Using VASP 6.6.1 with r2SCAN+rVV10, we calculated the density of states near the Fermi level, lattice parameter a and maximum zone-centre phonon frequency without LO shift of 7 crystals with the rock-salt structure. The results are tabulated here.

```json
[
  {"crystal": "ScP", "DOS within 0.2 eV of the Fermi level (states/eV per atom)": 0.105, "a (Å)": 5.31, "max. phonon at Γ, no LO shift (cm⁻¹)": 312.20},
  {"crystal": "ScAs", "DOS within 0.2 eV of the Fermi level (states/eV per atom)": 0.109, "a (Å)": 5.47, "max. phonon at Γ, no LO shift (cm⁻¹)": 238.02},
  {"crystal": "ScSb", "DOS within 0.2 eV of the Fermi level (states/eV per atom)": 0.147, "a (Å)": 5.87, "max. phonon at Γ, no LO shift (cm⁻¹)": 216.16},
  {"crystal": "TaC", "DOS within 0.2 eV of the Fermi level (states/eV per atom)": 0.298, "a (Å)": 4.46, "max. phonon at Γ, no LO shift (cm⁻¹)": 540.82},
  {"crystal": "SnAs", "DOS within 0.2 eV of the Fermi level (states/eV per atom)": 0.305, "a (Å)": 5.73, "max. phonon at Γ, no LO shift (cm⁻¹)": 93.69},
  {"crystal": "SnSb", "DOS within 0.2 eV of the Fermi level (states/eV per atom)": 0.377, "a (Å)": 6.11, "max. phonon at Γ, no LO shift (cm⁻¹)": 78.84},
  {"crystal": "GeSn", "DOS within 0.2 eV of the Fermi level (states/eV per atom)": 0.511, "a (Å)": 5.72, "max. phonon at Γ, no LO shift (cm⁻¹)": 135.03}
]
```

Crystals with a larger lattice parameter a tend to have a lower maximum zone-centre phonon frequency without LO shift. This does not hold for ScSb and SnAs: ScSb has the larger lattice parameter a (5.87 Å against 5.73 Å), but its maximum zone-centre phonon frequency without LO shift is higher (216.16 cm⁻¹ against 93.69 cm⁻¹).